# Cobalt-doped crystals: maximum atomic spin moment and density of states near the Fermi level

The table lists the maximum atomic spin moment and density of states near the Fermi level of 8 cobalt-doped crystals, calculated with PBEsol in the unnamed code.

\begin{tabular}{lrrrr}
\hline
crystal & crystal structure & defect & max. spin moment of an atom (μB) & DOS within 0.4 eV of the Fermi level (states/eV per atom) \\
\hline
MnPd2 & Pnma & Co-doped, cell of 24 atoms & 3.75 & 0.72 \\
MnAl2FeRh4 & P4/mmm & Co-doped, cell of 32 atoms & 3.63 & 0.61 \\
Fe3NiPdPt & Amm2 & Co-doped, cell of 36 atoms & 2.87 & 0.75 \\
Fe3Ni13 & P-6m2 & Co-doped, cell of 48 atoms & 2.84 & 1.03 \\
Cu3Pt & Cu3Au type & Co-doped, cell of 32 atoms & 1.57 & 0.55 \\
Ni2CuAu3Sn2 & Amm2 & Co-doped, cell of 32 atoms & 1.23 & 0.57 \\
BaRu2O6 & P-31m & Co-doped, cell of 27 atoms & 0.79 & 0.49 \\
FeNi3B4 & Pm & Co-doped, cell of 32 atoms & 0.53 & 0.41 \\
\hline
\end{tabular}

As a tendency, the density of states near the Fermi level increases with the maximum atomic spin moment, so crystals with a larger maximum atomic spin moment mostly show a higher density of states near the Fermi level. An exception is Co-doped MnPd2, whose maximum atomic spin moment of 3.75 μB is larger than that of Co-doped Fe3Ni13 (2.84 μB), while its density of states near the Fermi level, 0.72 states/eV per atom, is lower than that of Co-doped Fe3Ni13, 1.03 states/eV per atom. The maximum atomic spin moment ranges from 0.53 μB for Co-doped FeNi3B4 to 3.75 μB for Co-doped MnPd2. The maximum atomic spin moment is almost equal for Co-doped Fe3NiPdPt and Co-doped Fe3Ni13, at 2.87 μB and 2.84 μB, while the density of states near the Fermi level differs clearly, at 0.75 states/eV per atom and 1.03 states/eV per atom.